Crystals of two elements: volume per atom and density

We calculated the volume per atom and density of 7 crystals of two elements. The method was PBE+D3(op). The program was GPAW. The results are collected in the table below. The mean atomic mass is not a calculated result. It follows directly from the chemical formula.

```json
[
  {"crystal": "SiO2", "structure": "R32", "mean atomic mass (u)": 20.0, "volume per atom (Å³)": 16.33, "density (g/cm³)": 2.04},
  {"crystal": "TiSe", "structure": "CsCl type", "mean atomic mass (u)": 63.4, "volume per atom (Å³)": 15.98, "density (g/cm³)": 6.59},
  {"crystal": "LiO", "structure": "CsCl type", "mean atomic mass (u)": 11.5, "volume per atom (Å³)": 7.58, "density (g/cm³)": 2.51},
  {"crystal": "WS2", "structure": "P6_3/mmc", "mean atomic mass (u)": 82.7, "volume per atom (Å³)": 17.68, "density (g/cm³)": 7.76},
  {"crystal": "HgTe", "structure": "zinc blende", "mean atomic mass (u)": 164.1, "volume per atom (Å³)": 35.42, "density (g/cm³)": 7.69},
  {"crystal": "NdN", "structure": "rock salt", "mean atomic mass (u)": 79.1, "volume per atom (Å³)": 15.81, "density (g/cm³)": 8.31},
  {"crystal": "TiSi2", "structure": "P6/mmm", "mean atomic mass (u)": 34.7, "volume per atom (Å³)": 13.74, "density (g/cm³)": 4.19}
]
```

There is a tendency in the table. Crystals with a higher mean atomic mass generally show a higher density. It holds for most crystals, but not necessarily for all. Be careful with this trend. For HgTe, the mean atomic mass is 164.1 u and the density is 7.69 g/cm³. For NdN, the mean atomic mass is 79.1 u and the density is 8.31 g/cm³. Here the higher mean atomic mass comes with a density that is lower. Compare HgTe with NdN. The crystal HgTe has heavier atoms. Yet HgTe is less dense. This is because its atoms take up more room, at 35.42 Å³ compared with 15.81 Å³. Since density is mean atomic mass divided by volume per atom, this fully explains the result.